Crystals that contain germanium and their calculated effective electron mass and formation energy

Calculations with r2SCAN in VASP supply the effective electron mass and formation energy of 9 crystals that contain germanium, and these values make up the table below.

| crystal | structure | electron mass (mₑ) | formation energy (eV/atom) |
|---|---|---|---|
| ZrSiGeSnO8 | I-4m2 | 0.431 | −2.5811 |
| SiGeO4 | Cc | 0.515 | −2.3868 |
| SiGeO4 | Pmma | 0.530 | −2.3328 |
| CaGe2O5 | C2/c | 0.350 | −2.3180 |
| Ca3GeS | Pnma | 0.991 | −1.3255 |
| MgGeSnS3 | P3m1 | 0.321 | −0.6817 |
| Zn3Si2GeP6 | C2 | 0.217 | −0.3225 |
| SiGe5N8 | R-3m | 0.390 | −0.2662 |
| Ge2SnN4 | Pm | 0.196 | −0.0122 |

In most cases, the crystals whose formation energy is higher are those whose effective electron mass is smaller. The tendency does not hold in every case. Compare Ca3GeS and ZrSiGeSnO8: the former has the higher formation energy (−1.3255 eV/atom against −2.5811 eV/atom), but its effective electron mass is larger (0.991 mₑ against 0.431 mₑ). SiGe5N8 and MgGeSnS3 provide another counterexample. With −0.2662 eV/atom against −0.6817 eV/atom, SiGe5N8 has the higher formation energy of the two, but its effective electron mass, 0.390 mₑ, is larger than the value of 0.321 mₑ for MgGeSnS3. Of the crystals in the table, Ca3GeS has the largest effective electron mass, at 0.991 mₑ, and Ge2SnN4 the smallest, at 0.196 mₑ.